Maximum gap near the Fermi level and maximum atomic spin moment for point defects in crystals that contain zinc

For this exercise, 8 point defects in crystals that contain zinc were calculated with LDA in GPAW, and the table gives their maximum gap near the Fermi level and maximum atomic spin moment. These calculations start from structures that had already been relaxed with r2SCAN.

| crystal | crystal structure | defect | max. gap near the Fermi level (eV) | max. spin moment of an atom (μB) |
|---|---|---|---|---|
| MgZn2Te3 | P3m1 | Zn vacancy (site 4 of 4), cell of 35 atoms | 0.90 | 0.009 |
| ZnO | zinc blende | As-doped, cell of 32 atoms | 0.46 | 0.193 |
| ZnSe | wurtzite | Pt-doped, cell of 36 atoms | 0.39 | 0.000 |
| ZnTe | zinc blende | Co-doped, cell of 54 atoms | 0.40 | 2.032 |
| ZnS | P6_3mc | 6.25% Sb | 1.22 | 0.213 |
| Zn2SeS | R3m | Zn vacancy (next to 3 S and 1 Se), cell of 27 atoms | 1.56 | 0.000 |
| ZnCd3S4 | P-43m | Zn vacancy, cell of 31 atoms | 1.14 | 0.000 |
| ZnF2 | Pbcn | Zn vacancy, cell of 23 atoms | 3.95 | 0.115 |

The maximum gap near the Fermi level ranges from 0.39 eV for Pt-doped ZnSe up to 3.95 eV for the Zn vacancy in ZnF2. In this table, the maximum gap near the Fermi level and the maximum atomic spin moment show no clear relation.